### Change in volume per atom and distance to the site's neighbours of boron-doped crystals that contain carbon

For 10 boron-doped crystals that contain carbon, change in volume per atom and distance to the site's neighbours as calculated with PBEsol using VASP.

```
crystal    crystal structure                                                             defect  change in volume (%)  mean distance to neighbours (Å)
MnFeC2O6                 R-3                                          B-doped, cell of 40 atoms                  −0.2                            1.382
Na2PdC2                P-3m1  B-doped, −2% biaxial strain in the (0001) plane, cell of 30 atoms                   0.5                            1.399
HfNbCN                 P-6m2                                          B-doped, cell of 32 atoms                   0.7                            2.252
Zr2CS               P6_3/mmc                                          B-doped, cell of 32 atoms                   0.7                            2.349
Zr2CN                   R-3m                                          B-doped, cell of 28 atoms                   0.8                            2.337
HfTiCN                  P4mm                                          B-doped, cell of 32 atoms                   1.0                            2.207
WSiC2                   P3m1                                          B-doped, cell of 32 atoms                   1.1                            1.962
SiC                     P3m1                                          B-doped, cell of 40 atoms                   1.1                            1.948
ZrHfAl4C5                R3m                                          B-doped, cell of 33 atoms                   1.4                            2.079
SiCO4                   P2_1                                          B-doped, cell of 24 atoms                   3.5                            1.474
```

The largest change in volume per atom belongs to B-doped SiCO4 at 3.5 %, the smallest change in volume per atom to B-doped MnFeC2O6 at −0.2 %. Between distance to the site's neighbours and change in volume per atom there is no clear trend in these data. Crystals that contain silicon (3 of them) average 1.9 % in change in volume per atom, against 0.7 % for the others.